## Density of states near the Fermi level and maximum atomic spin moment in point defects in crystals that contain oxygen

The density of states near the Fermi level and maximum atomic spin moment of 14 point defects in crystals that contain oxygen were calculated with PBEsol, using Quantum ESPRESSO 7.5, and are collected in the table.

```
crystal	crystal structure	defect	DOS within 0.4 eV of the Fermi level (states/eV per atom)	max. spin moment of an atom (μB)
Sc2FeSO3	P-6m2	Se-doped, cell of 28 atoms	0.28	3.15
NbV3O8	Pmm2	12.5% N	0.35	0.45
Fe3O4	Fd-3m	Mn-doped, cell of 28 atoms	0.52	3.26
CrO2	rutile	25% Fe	0.59	1.58
VO2	P4_2/mnm	25% Bi	0.41	0.66
MgCu2O3	Pmmn	12.5% Fe	0.41	2.70
TaNb2VO8	Cmm2	O vacancy (site 2 of 4), cell of 23 atoms	0.47	1.48
TiVO4	P-42_1m	Nb-doped, cell of 24 atoms	0.36	0.95
Ba2FeWO6	Fm-3m	Ga-doped, cell of 40 atoms	0.20	3.41
VClO	–	12.5% Se, sheet	0.71	1.47
TiAlO3	R3c	Ti-on-Al antisite, cell of 40 atoms	0.42	0.59
Ba2CaOsO6	Fm-3m	Sr-doped, cell of 40 atoms	0.41	0.74
LiCo2S2O2	Cm	25% P	0.51	0.32
MnO2	rutile	Mn vacancy, cell of 23 atoms	0.48	1.90
```

With 0.71 states/eV per atom, VClO with 12.5% Se shows the highest density of states near the Fermi level of the crystals listed, whereas Ga-doped Ba2FeWO6 shows the lowest density of states near the Fermi level, 0.20 states/eV per atom. No clear relation between maximum atomic spin moment and density of states near the Fermi level is apparent in this table. For the 3 crystals that contain iron, the density of states near the Fermi level averages 0.33 states/eV per atom. The other crystals average 0.47 states/eV per atom. The O vacancy in TaNb2VO8 (1.48 μB) and VClO with 12.5% Se (1.47 μB) are nearly matched in maximum atomic spin moment. Their density of states near the Fermi level, by contrast, is 0.47 states/eV per atom and 0.71 states/eV per atom, respectively.